### Crystals that contain nickel: elastic constant C44, density and Young's modulus

For this table I ran UPET with PET-OMat-S on 8 crystals that contain nickel and took their elastic constant C44, density and Young's modulus from the output.

\begin{tabular}{lrrr}
\hline
crystal & C44 (GPa) & density (g/cm³) & Young's modulus (GPa) \\
\hline
Mg3Ni (Cu3Au type) & 55 & 3.1 & 69.7 \\
Ti2Ni (antifluorite) & 5 & 5.1 & 30.6 \\
Ti2NiRuSi2 (R-3m) & 67 & 5.6 & 115.1 \\
Ti3Ni3SiGe2 (P-62m) & 107 & 6.7 & 199.3 \\
Ti2Al3NiRu4 (P4mm) & 85 & 7.7 & 250.1 \\
FeNi6Pt (P4/mmm) & 121 & 10.8 & 232.0 \\
Ni4Pt (R-3m) & 81 & 11.9 & 246.0 \\
NiIrAs (P4/nmm) & 43 & 13.3 & 138.4 \\
\hline
\end{tabular}

I see a general trend: a higher density usually comes with a higher Young's modulus. NiIrAs and Ti2Al3NiRu4 don't fit the trend. Although NiIrAs has the higher density (13.3 g/cm³ versus 7.7 g/cm³), its Young's modulus is lower: 138.4 GPa against 250.1 GPa.

If I take only the 4 crystals that contain titanium, the density averages 6.3 g/cm³. The others average 9.8 g/cm³. The density ranges from 3.1 g/cm³ for Mg3Ni up to 13.3 g/cm³ for NiIrAs.